Computed mean nearest-neighbour distance and band gap of single layers

Computed values of the mean nearest-neighbour distance and band gap are given for 10 single layers. We used r2SCAN+SOC within the unnamed code.

| crystal | mean nearest-neighbour distance (Å) | band gap (eV) |
|---|---|---|
| MgSiS3 | 2.36 | 0.00 |
| TaWMoS6 | 2.41 | 0.00 |
| NbWS4 | 2.42 | 0.00 |
| GeBi2Te4 | 3.03 | 0.00 |
| MoTeO6 | 1.81 | 0.42 |
| CrMoO6 | 1.69 | 1.56 |
| WMoO6 | 1.77 | 1.65 |
| MgSiTe3 | 2.77 | 0.00 |
| In2Te3 | 2.93 | 0.00 |
| MgSiSe3 | 2.52 | 0.00 |

The mean nearest-neighbour distance reaches its maximum of 3.03 Å for GeBi2Te4. Its minimum, 1.69 Å, belongs to CrMoO6. A larger band gap usually goes with a smaller mean nearest-neighbour distance in this set. WMoO6 and CrMoO6 run against this trend. WMoO6 has the larger band gap (1.65 eV against 1.56 eV). Yet its mean nearest-neighbour distance is larger (1.77 Å against 1.69 Å).